# Data on crystals of four elements: bulk modulus, minimum optical phonon frequency, formation energy and shear modulus

Listed here are 10 crystals of four elements with their bulk modulus, minimum optical phonon frequency, formation energy and shear modulus, all calculated with PET-OMat-S using UPET 0.3.1.

```
crystal     structure  bulk modulus (GPa)  min. optical phonon at Γ (cm⁻¹)  formation energy (eV/atom)  shear modulus (GPa)
BaInCuH6        F-43m               49.47                           122.11                      -0.047                26.05
GaNiIrBi       Pmn2_1              120.53                            45.16                      -0.071                40.89
TiWSnTe6           Cm               16.46                            40.29                      -0.247                10.97
AlInAg2Te4        I-4               38.79                            29.98                      -0.335                14.63
AlBAsN           P3m1              137.13                           137.93                      -0.560                95.48
YAlIn2N4           Pm              126.14                            88.89                      -0.620                51.22
Zr2HfMoSi4         Pm              153.55                           126.54                      -0.705                91.38
Nb4V2C3N3        P3m1              269.14                            66.49                      -0.714               111.58
ZrHfCN             Pm              234.53                            92.05                      -1.445               160.66
Zr3HfCN3          R3m              232.06                            94.64                      -1.622               142.02
```

On the whole, a higher formation energy goes with a lower shear modulus. The tendency does not hold for BaInCuH6 and TiWSnTe6. Here the crystal with the higher formation energy, BaInCuH6 (-0.047 eV/atom against -0.247 eV/atom), has the higher shear modulus (26.05 GPa against 10.97 GPa). The comparison of GaNiIrBi with AlInAg2Te4 gives a further exception. The formation energy is -0.071 eV/atom for GaNiIrBi and -0.335 eV/atom for AlInAg2Te4, so GaNiIrBi has the higher formation energy, yet its shear modulus of 40.89 GPa is higher than the value of 14.63 GPa for AlInAg2Te4.